Results for point defects in crystals that contain aluminium: distance to the site's neighbours, change in volume per atom and density of states near the Fermi level

For 15 point defects in crystals that contain aluminium we compute the distance to the site's neighbours, change in volume per atom and density of states near the Fermi level with LAK in VASP. The table gives the values.

```
crystal     crystal structure                      defect  mean distance to neighbours (Å)  change in volume (%)  DOS within 0.4 eV of the Fermi level (states/eV per atom)
Al2Cu                  I4/mcm                      25% Ta                           2.7113                 8.147                                                      0.350
NbAl3Pt2               Pmc2_1                      25% Pd                           2.7995                 0.733                                                      0.378
Al3Ir                P6_3/mmc                      25% Pt                           2.6921                 0.417                                                      0.145
TaAl3                  I4/mmm                    6.67% Zn                           2.8291                 0.123                                                      0.197
NbAl6W                 P4/mmm                    8.33% Zn                           2.7820                −0.323                                                      0.252
Al4Ag                   P-6m2  Sn-doped, cell of 40 atoms                           2.9197                 1.875                                                      0.353
ZnAl6                    R-3m  Ga-doped, cell of 28 atoms                           2.8240                 0.225                                                      0.314
Al2Ga4PN5                P3m1                       20% O                           1.9873                 2.755                                                      0.133
Ti6Al16Ir7              Fm-3m  Zr-doped, cell of 29 atoms                           3.0827                 0.846                                                      0.437
AlInB2P4                  R3m  Ge-doped, cell of 32 atoms                           2.4243                 3.738                                                      0.075
Nb6AlIn                  Pm-3                    16.7% Ta                           3.0793                 0.046                                                      1.169
ScAl                CsCl type  Ta-doped, cell of 32 atoms                           2.8764                −0.888                                                      0.482
Al2B3Sb5                 Imm2                      20% Te                           2.3765                 1.344                                                      0.181
Al2Pt            antifluorite                      25% Zn                           2.6035                 0.465                                                      0.339
Ti3AlC2              P6_3/mmc                    16.7% Nb                           2.1783                 1.083                                                      0.317
```

- The table shows a tendency for the density of states near the Fermi level to increase with the distance to the site's neighbours.
- A comparison of Al3Ir with 25% Pt and Ti3AlC2 with 16.7% Nb runs against this tendency. Al3Ir with 25% Pt has the larger distance to the site's neighbours of the two (2.6921 Å against 2.1783 Å), while its density of states near the Fermi level (0.145 states/eV per atom) is lower than that of Ti3AlC2 with 16.7% Nb (0.317 states/eV per atom).
- TaAl3 with 6.67% Zn and Al2Cu with 25% Ta contradict the tendency too. The distance to the site's neighbours is 2.8291 Å for TaAl3 with 6.67% Zn and 2.7113 Å for Al2Cu with 25% Ta, so TaAl3 with 6.67% Zn has the larger distance to the site's neighbours, yet the density of states near the Fermi level of TaAl3 with 6.67% Zn, at 0.197 states/eV per atom, is lower than the value of 0.350 states/eV per atom for Al2Cu with 25% Ta.
- The distance to the site's neighbours spans from 1.9873 Å for Al2Ga4PN5 with 20% O to 3.0827 Å for Zr-doped Ti6Al16Ir7.
- Zr-doped Ti6Al16Ir7 and Nb6AlIn with 16.7% Ta have nearly the same distance to the site's neighbours (3.0827 Å and 3.0793 Å), but clearly different values of the density of states near the Fermi level (0.437 states/eV per atom and 1.169 states/eV per atom).